# Mean nearest-neighbour distance and maximum zone-centre phonon frequency without LO shift calculated for crystals of space group P-42_1m

Calculated values of the mean nearest-neighbour distance and maximum zone-centre phonon frequency without LO shift for 12 crystals of space group P-42_1m are summarized below. The calculations used MACE-MPA-0 as implemented in MACE.

| crystal | mean nearest-neighbour distance (Å) | max. phonon at Γ, no LO shift (cm⁻¹) |
|---|---|---|
| Sc2Si3N4O3 | 1.767 | 1054.7 |
| TiVO4 | 1.951 | 716.7 |
| NbVO4 | 1.989 | 780.3 |
| Cr3SnP | 2.337 | 345.2 |
| RuPbO4 | 2.013 | 573.4 |
| PtIrO4 | 1.989 | 631.1 |
| TaVO4 | 1.984 | 823.9 |
| MgNb2O6 | 1.951 | 853.4 |
| WO3 | 1.871 | 976.7 |
| TiTaO4 | 1.991 | 663.4 |
| TiNbO4 | 2.012 | 580.6 |
| HfGeO4 | 1.945 | 779.9 |

Among these crystals, Cr3SnP has the largest mean nearest-neighbour distance, 2.337 Å, and Sc2Si3N4O3 the smallest, 1.767 Å. Crystals with a higher maximum zone-centre phonon frequency without LO shift tend to have a smaller mean nearest-neighbour distance, although the trend is not strict. Compared with TiVO4, NbVO4 has a higher maximum zone-centre phonon frequency without LO shift (780.3 cm⁻¹ versus 716.7 cm⁻¹) but a mean nearest-neighbour distance that is larger (1.989 Å versus 1.951 Å), contrary to the general tendency. One more departure from the trend concerns TaVO4 and HfGeO4, where the crystal with the higher maximum zone-centre phonon frequency without LO shift, TaVO4 at 823.9 cm⁻¹ against 779.9 cm⁻¹, does not have the expected mean nearest-neighbour distance: its value of 1.984 Å is larger than the 1.945 Å found for HfGeO4. For TiVO4 1.951 Å, TiNbO4 2.012 Å, TiTaO4 1.991 Å, which varies one element down a group of the periodic table, the mean nearest-neighbour distance rises at some steps and falls at others.